The table below lists the formation energy, band gap and volume per atom of 15 crystals that contain oxygen, calculated with r2SCAN in the unnamed plane-wave code.

| crystal | structure | formation energy (eV/atom) | band gap (eV) | volume per atom (Å³) |
|---|---|---|---|---|
| TiCd2SiO6 | Fm-3m | −2.263 | 1.150 | 10.15 |
| LaAl2BiO6 | R32 | −2.927 | 3.219 | 10.84 |
| Hf3SnO8 | P-43m | −3.253 | 4.705 | 11.05 |
| ZrHfO4 | Pmmn | −3.737 | 4.779 | 11.20 |
| MgZn3O4 | R3m | −1.928 | 1.565 | 11.80 |
| LuTa2InO8 | P2 | −3.072 | 4.201 | 12.27 |
| KTaO3 | Amm2 | −2.926 | 2.649 | 12.71 |
| BaSrTiSnO6 | F-43m | −2.942 | 3.489 | 13.04 |
| TiSiN2O | P2_1 | −1.893 | 2.847 | 14.04 |
| Na3LiCu4O4 | Imm2 | −1.121 | 1.743 | 14.14 |
| Sr2HfPbO6 | I4/m | −2.772 | 2.946 | 14.16 |
| Hf2SnPbO6 | Amm2 | −2.710 | 2.713 | 14.31 |
| BaSrZr2O6 | Pmm2 | −3.573 | 3.811 | 14.57 |
| LiWSbO6 | Imma | −1.951 | 3.395 | 14.79 |
| SnO2 | I-42d | −1.405 | 2.962 | 22.36 |

Among these crystals, the band gap is largest for ZrHfO4 (4.779 eV) and smallest for TiCd2SiO6 (1.150 eV). A tendency can be observed for the band gap to be smaller in crystals whose formation energy is higher, though not without exceptions. LiWSbO6 departs from this tendency: its formation energy is higher than that of KTaO3 (−1.951 eV/atom against −2.926 eV/atom), yet its band gap is larger (3.395 eV against 2.649 eV). The same irregularity appears for SnO2 relative to TiCd2SiO6. Here SnO2 has the higher formation energy of the two, with −1.405 eV/atom against −2.263 eV/atom, and yet its band gap is larger, amounting to 2.962 eV as against 1.150 eV for TiCd2SiO6. The mean band gap is 3.786 eV for the 4 crystals that contain hafnium and 2.821 eV for those that do not.